For 8 crystals that contain oxygen, the Poisson's ratio, birefringence, linear thermal expansion coefficient at 300 K and elastic constant C12 were calculated in VASP at the PBEsol level and are listed below.

```
crystal       structure  Poisson's ratio  birefringence, extraordinary less ordinary index  linear thermal expansion at 300 K (×10⁻⁶/K)  C12 (GPa)
TiZnO3              R-3            0.358                                            −0.240                                          9.1      173.1
Ba2ZrTiO6         Fm-3m            0.245                                             0.000                                          8.8       97.9
CdTiO3              R-3            0.357                                            −0.160                                          8.1      156.2
Na2O       antifluorite            0.229                                             0.000                                         26.5       19.2
AlAgO2         P6_3/mmc            0.333                                            −0.172                                          7.2       86.0
Ba2ZnTeO6         Fm-3m            0.300                                             0.000                                         12.8      108.1
Ba2NbAlO6         Fm-3m            0.250                                             0.000                                          8.6      122.7
LiInO2         I4_1/amd            0.265                                            −0.012                                         15.3      123.2
```

Splitting the table, the 3 crystals that contain barium average 0.000 in birefringence, while the remaining ones average -0.117. Where birefringence is higher, Poisson's ratio is usually lower. Compare CdTiO3 with AlAgO2. The birefringence of CdTiO3 is higher (-0.160 against -0.172), yet its Poisson's ratio (0.357) is higher than that of AlAgO2 (0.333).